### The longitudinal speed of sound, minimum optical phonon frequency and elastic constant C11 of crystals of four elements

I ran PBE+D3 calculations in CP2K 2026.2 for 17 crystals of four elements, and the table gives the longitudinal speed of sound, minimum optical phonon frequency and elastic constant C11 that came out of them.

| crystal | structure | longitudinal speed of sound (km/s) | min. optical phonon at Γ (cm⁻¹) | C11 (GPa) |
|---|---|---|---|---|
| Hg3TeSeS | P3m1 | 2.79 | 11.9 | 65 |
| Cd5Hg2TeS6 | R3m | 3.57 | 15.0 | 78 |
| Cd3TeSeS | P3m1 | 3.46 | 18.2 | 69 |
| SrLi4Se2I2 | P4/mmm | 3.38 | 18.4 | 43 |
| Cd2Hg2SeS3 | P3m1 | 3.40 | 19.9 | 74 |
| Ag2PbAsI | P3m1 | 2.41 | 20.0 | 49 |
| AlInCu2Te4 | I-4 | 3.80 | 24.3 | 73 |
| AlIn3SbAs3 | P3m1 | 4.04 | 31.0 | 83 |
| CaLi4Se2I2 | P4/mmm | 3.52 | 33.1 | 40 |
| Ga3In2As4P | R3m | 4.55 | 37.7 | 111 |
| AlIn2AsP2 | P3m1 | 4.98 | 40.9 | 114 |
| AlTlAsP | P3m1 | 4.19 | 46.3 | 98 |
| Sr2Zn4InTl | R-3m | 2.84 | 47.5 | 54 |
| Al3SbAsP | P3m1 | 5.75 | 54.9 | 122 |
| AlGa2As2P | I-4m2 | 5.50 | 57.1 | 138 |
| AlBSbAs | R3m | 5.70 | 78.9 | 156 |
| GaBSbAs | R3m | 5.25 | 79.9 | 156 |

- Of the crystals in the table, 3 contain iodine. Their mean elastic constant C11 is 44 GPa, while the others average 99 GPa.
- Crystals with a higher longitudinal speed of sound mostly have a higher elastic constant C11 as well.
- The tendency does not hold for CaLi4Se2I2 and Hg3TeSeS. The longitudinal speed of sound of CaLi4Se2I2 is 3.52 km/s and that of Hg3TeSeS is 2.79 km/s, but the elastic constant C11 of CaLi4Se2I2, 40 GPa, is lower than the 65 GPa of Hg3TeSeS.

Whether all of these crystals can be made is not something these calculations reveal, and some exist only on paper.